Crystals of space group Cm: effective hole mass, effective electron mass and band gap

Listed here are 10 crystals of space group Cm with their effective hole mass, effective electron mass and band gap, calculated at the LDA level using GPAW 26.7.0. Before these calculations, I relaxed the crystal structures with r2SCAN. The mean atomic mass in the table is not a result of the calculations but follows from the chemical formula.

```
crystal        mean atomic mass (u)  hole mass (mₑ)  electron mass (mₑ)  band gap (eV)
Al8AsP7                          32           0.322               0.311            1.4
GaAl3N4                          26           0.702               0.284            3.6
Ge2Bi2Te3S2                     112           0.528               0.274            0.6
In4Br3Cl                         92           0.371               0.231            1.0
MgZn3O4                          36           0.664               0.207            1.3
Ge3Sb2Te3Se3                     98           0.269               0.179            0.4
Al3Ga3SbAs3P2                    58           0.201               0.169            0.7
Ga3AsP2                          58           0.197               0.156            1.0
Mg3Zn2CdTe6                      90           0.323               0.119            1.4
Al2Ga4SbAs3P2                    62           0.168               0.092            0.4
```

Al8AsP7 has the largest effective electron mass in the table, at 0.311 mₑ, while Al2Ga4SbAs3P2 has the smallest, at 0.092 mₑ. A larger effective hole mass usually goes together with a larger effective electron mass in this table. MgZn3O4 does not fit this tendency: its effective hole mass is larger than that of Al8AsP7 (0.664 mₑ against 0.322 mₑ), yet its effective electron mass is smaller (0.207 mₑ against 0.311 mₑ). Another case I found runs against the trend as well. For Mg3Zn2CdTe6 the effective hole mass is 0.323 mₑ and for Ge3Sb2Te3Se3 it is 0.269 mₑ, so Mg3Zn2CdTe6 has the larger effective hole mass. Even so, the effective electron mass of Mg3Zn2CdTe6, 0.119 mₑ, is smaller than that of Ge3Sb2Te3Se3, 0.179 mₑ. The effective hole mass does not separate Al8AsP7 and Mg3Zn2CdTe6 (0.322 mₑ against 0.323 mₑ), but the effective electron mass does, at 0.311 mₑ and 0.119 mₑ. Taking the 3 crystals that contain antimony as a group, I obtain a mean effective electron mass of 0.147 mₑ, against 0.226 mₑ for all other entries.